For 8 phosphorus-doped crystals, the substitution energy and change in volume per atom were calculated with PET-OMat-S+D3(BJ), using UPET 0.3.1, and are collected in the table that follows.

| crystal | crystal structure | defect | substitution energy (eV) | change in volume (%) |
|---|---|---|---|---|
| Cd2HgS3 | P3m1 | P-doped, cell of 36 atoms | 2.01 | 0.17 |
| Zn2In2S5 | R3m | P-doped, cell of 36 atoms | 2.10 | 0.12 |
| HfSeS | P3m1 | P-doped, +1.5% biaxial strain in the (0001) plane, cell of 27 atoms | 2.37 | -0.06 |
| AgBC4N4 | P-43m | P-doped, cell of 40 atoms | 1.92 | -0.93 |
| MgTe | wurtzite | P-doped, cell of 36 atoms | 1.05 | -1.62 |
| Sb2S3 | C2/m | P-doped, cell of 30 atoms | 1.24 | -2.09 |
| SnSeS | P3m1 | P-doped, cell of 24 atoms | 1.72 | -2.49 |
| Se | P3_121 | P-doped, cell of 27 atoms | 0.57 | -2.64 |

A general tendency may be observed here: the larger the change in volume per atom, the higher, as a rule, the substitution energy. One exception is P-doped Cd2HgS3. Its change in volume per atom of 0.17 % exceeds the -0.06 % of P-doped HfSeS, while its substitution energy, at 2.01 eV, is lower than that of P-doped HfSeS, at 2.37 eV. P-doped MgTe and P-doped SnSeS provide another counterexample. With -1.62 % against -2.49 %, P-doped MgTe has the larger change in volume per atom of the two, but its substitution energy, 1.05 eV, is lower than the value of 1.72 eV for P-doped SnSeS. All defects considered here are neutral. Their energies are given for atoms exchanged with the pure elements.